Calculations with HSE06@PBE in GPAW 26.7.0 gave the electron affinity, ionisation energy and band gap of the 11 films with (11-20) faces shown below. The crystal structures were relaxed beforehand with r2SCAN.

<table>
<tr><th>crystal</th><th>crystal structure</th><th>film</th><th>electron affinity (eV)</th><th>ionisation energy (eV)</th><th>band gap (eV)</th></tr>
<tr><td>AlP(11-20)</td><td>wurtzite</td><td>9.7 Å</td><td>3.56</td><td>6.246</td><td>2.683</td></tr>
<tr><td>GaInO3(11-20)</td><td>R3c</td><td>7.9 Å</td><td>5.26</td><td>8.088</td><td>2.828</td></tr>
<tr><td>Cd2SeS(11-20)</td><td>P3m1</td><td>4.2 Å</td><td>3.55</td><td>6.660</td><td>3.113</td></tr>
<tr><td>InP(11-20)</td><td>wurtzite</td><td>4.1 Å</td><td>3.32</td><td>6.017</td><td>2.702</td></tr>
<tr><td>MgZnSeS(11-20)</td><td>P3m1</td><td>6.0 Å</td><td>3.07</td><td>6.750</td><td>3.680</td></tr>
<tr><td>SrZn2N2(11-20)</td><td>P-3m1</td><td>3.6 Å</td><td>2.51</td><td>3.895</td><td>1.387</td></tr>
<tr><td>ZnCdHgTe3(11-20)</td><td>P3m1</td><td>6.7 Å</td><td>3.65</td><td>5.592</td><td>1.940</td></tr>
<tr><td>Ge2SnTe2Se(11-20)</td><td>P3m1</td><td>8.4 Å</td><td>3.92</td><td>5.053</td><td>1.137</td></tr>
<tr><td>MgZnTe2(11-20)</td><td>P3m1</td><td>8.8 Å</td><td>3.05</td><td>6.072</td><td>3.020</td></tr>
<tr><td>Si4GeSn(11-20)</td><td>P3m1</td><td>4.0 Å, H-capped</td><td>2.72</td><td>5.425</td><td>2.701</td></tr>
<tr><td>AlBPN(11-20)</td><td>P3m1</td><td>11.1 Å</td><td>3.10</td><td>5.419</td><td>2.320</td></tr>
</table>

Crystals with a larger band gap tend to have a higher ionisation energy as well. Cd2SeS(11-20) and GaInO3(11-20) depart from this. Cd2SeS(11-20) has the larger band gap (3.113 eV against 2.828 eV), yet its ionisation energy is lower (6.660 eV against 8.088 eV). The highest ionisation energy in the table belongs to GaInO3(11-20) (8.088 eV), the lowest to SrZn2N2(11-20) (3.895 eV).